# Calculated volume per atom, lattice parameter c and Poisson's ratio for crystals of the NiAs type

The table below holds volume per atom, lattice parameter c and Poisson's ratio for 7 crystals of the NiAs type. All values were calculated with PET-OMat-S using UPET 0.3.1.

| crystal | volume per atom (Å³) | c (Å) | Poisson's ratio |
|---|---|---|---|
| HfSe | 19.33 | 7.518 | 0.215 |
| YSb | 30.91 | 7.492 | 0.247 |
| ScSe | 21.05 | 6.517 | 0.285 |
| InTe | 31.53 | 7.566 | 0.317 |
| IrPb | 21.69 | 5.674 | 0.351 |
| NbCu | 16.69 | 4.683 | 0.404 |
| PtAs | 18.28 | 5.543 | 0.445 |

Of all entries, PtAs has the highest Poisson's ratio and HfSe the lowest (0.445 and 0.215). Where the Poisson's ratio is higher, the lattice parameter c is mostly smaller. InTe vs YSb: the Poisson's ratio of InTe is higher (0.317 vs 0.247), its lattice parameter c larger (7.566 Å vs 7.492 Å). Contrary to the trend.